For 8 point defects in crystals that contain selenium, the substitution energy and change in volume per atom were calculated with PET-OMat-S using UPET, and the table gives the results.

```
crystal     crystal structure                                                                defect  substitution energy (eV)  change in volume (%)
Mg2SeS                   C2/m  P-doped, −2.4% biaxial strain in the (11-20) plane, cell of 36 atoms                     2.310                   0.4
MgZn4Se4S                 R3m                                            Bi-doped, cell of 30 atoms                     2.096                   3.3
Li3LaSeC                 P3m1                                            As-doped, cell of 24 atoms                     1.655                   0.1
Zn5HgSe3S3               P3m1                                             P-doped, cell of 36 atoms                     1.293                   0.2
Sn2SeS3                  R-3m                                            Te-doped, cell of 24 atoms                     0.613                   2.7
Se                     P3_121                                            As-doped, cell of 27 atoms                     0.218                  −3.6
PtTeSe                  P-3m1                                            Rh-doped, cell of 24 atoms                    −0.044                  −0.5
Ga2HgSe4                  I-4                                             S-doped, cell of 35 atoms                    −0.051                  −0.6
```

The change in volume per atom ranges from −3.6 % for As-doped Se to 3.3 % for Bi-doped MgZn4Se4S. Crystals with a larger change in volume per atom mostly have a higher substitution energy as well.

The tendency fails for Te-doped Sn2SeS3 and As-doped Li3LaSeC. Although Te-doped Sn2SeS3 has the larger change in volume per atom, 2.7 % against 0.1 %, its substitution energy of 0.613 eV is lower than the 1.655 eV of As-doped Li3LaSeC. A mean change in volume per atom of 1.6 % holds for the 4 crystals that contain sulfur. The remaining ones average −1.1 %. Defect energies are for neutral defects and for atoms exchanged with the pure elements.